### Survey of crystals that contain fluorine with respect to minimum optical phonon frequency and density

For 7 crystals that contain fluorine, the minimum optical phonon frequency and density were calculated with r2SCAN using VASP 6.6.1. The results are collected in the following table.

| crystal | min. optical phonon at Γ (cm⁻¹) | density (g/cm³) |
|---|---|---|
| InF3 (R-3c) | 118.43 | 4.9 |
| Rb2SnF6 (Fm-3m) | 17.48 | 4.1 |
| RbO3F (R3m) | −154.87 | 2.7 |
| Sr2Ti2Sb2OF2 (I4/mmm) | 77.78 | 5.3 |
| GaH2F (P4/mmm) | 134.24 | 3.4 |
| CaF2 (Pnma) | 88.29 | 3.5 |
| MgF2 (fluorite) | 270.56 | 3.5 |

The minimum optical phonon frequency ranges from −154.87 cm⁻¹ for RbO3F to 270.56 cm⁻¹ for MgF2. The minimum optical phonon frequency and the density do not appear to be related in any systematic way here. A negative value among the phonon frequencies stands for an imaginary frequency. It follows that the structure is unstable in the form in which it was calculated.